Fermi velocity, basal-plane product of resistivity and mean free path, density of states near the Fermi level and mean nearest-neighbour distance of elemental crystals

I ran PBE calculations in SIESTA for 7 elemental crystals, and the table gives the resulting Fermi velocity, basal-plane product of resistivity and mean free path, density of states near the Fermi level and mean nearest-neighbour distance.

```json
[
  {"crystal": "Ca", "structure": "hcp", "mean Fermi velocity (×10⁵ m/s)": 3.7, "basal-plane product of resistivity and mean free path (×10⁻¹⁶ Ω m²)": 25.64, "DOS within 0.2 eV of the Fermi level (states/eV per atom)": 1.08, "mean nearest-neighbour distance (Å)": 3.86},
  {"crystal": "Na", "structure": "hcp", "mean Fermi velocity (×10⁵ m/s)": 11.2, "basal-plane product of resistivity and mean free path (×10⁻¹⁶ Ω m²)": 14.03, "DOS within 0.2 eV of the Fermi level (states/eV per atom)": 0.44, "mean nearest-neighbour distance (Å)": 3.72},
  {"crystal": "Pb", "structure": "hcp", "mean Fermi velocity (×10⁵ m/s)": 11.1, "basal-plane product of resistivity and mean free path (×10⁻¹⁶ Ω m²)": 9.65, "DOS within 0.2 eV of the Fermi level (states/eV per atom)": 0.58, "mean nearest-neighbour distance (Å)": 3.54},
  {"crystal": "Lu", "structure": "hcp", "mean Fermi velocity (×10⁵ m/s)": 2.9, "basal-plane product of resistivity and mean free path (×10⁻¹⁶ Ω m²)": 14.29, "DOS within 0.2 eV of the Fermi level (states/eV per atom)": 1.71, "mean nearest-neighbour distance (Å)": 3.40},
  {"crystal": "In", "structure": "I4/mmm", "mean Fermi velocity (×10⁵ m/s)": 14.4, "basal-plane product of resistivity and mean free path (×10⁻¹⁶ Ω m²)": 7.36, "DOS within 0.2 eV of the Fermi level (states/eV per atom)": 0.46, "mean nearest-neighbour distance (Å)": 3.37},
  {"crystal": "Ag", "structure": "hcp", "mean Fermi velocity (×10⁵ m/s)": 13.6, "basal-plane product of resistivity and mean free path (×10⁻¹⁶ Ω m²)": 8.53, "DOS within 0.2 eV of the Fermi level (states/eV per atom)": 0.29, "mean nearest-neighbour distance (Å)": 2.95},
  {"crystal": "Os", "structure": "hcp", "mean Fermi velocity (×10⁵ m/s)": 7.7, "basal-plane product of resistivity and mean free path (×10⁻¹⁶ Ω m²)": 6.49, "DOS within 0.2 eV of the Fermi level (states/eV per atom)": 0.60, "mean nearest-neighbour distance (Å)": 2.70}
]
```

In terms of basal-plane product of resistivity and mean free path, Ca was at the top with 25.64 ×10⁻¹⁶ Ω m² and Os at the bottom with 6.49 ×10⁻¹⁶ Ω m². Crystals with a larger basal-plane product of resistivity and mean free path mostly had a larger mean nearest-neighbour distance as well. Lu and Na did not fit this. The basal-plane product of resistivity and mean free path of Lu was larger (14.29 ×10⁻¹⁶ Ω m² against 14.03 ×10⁻¹⁶ Ω m²), but its mean nearest-neighbour distance was smaller, 3.40 Å against 3.72 Å.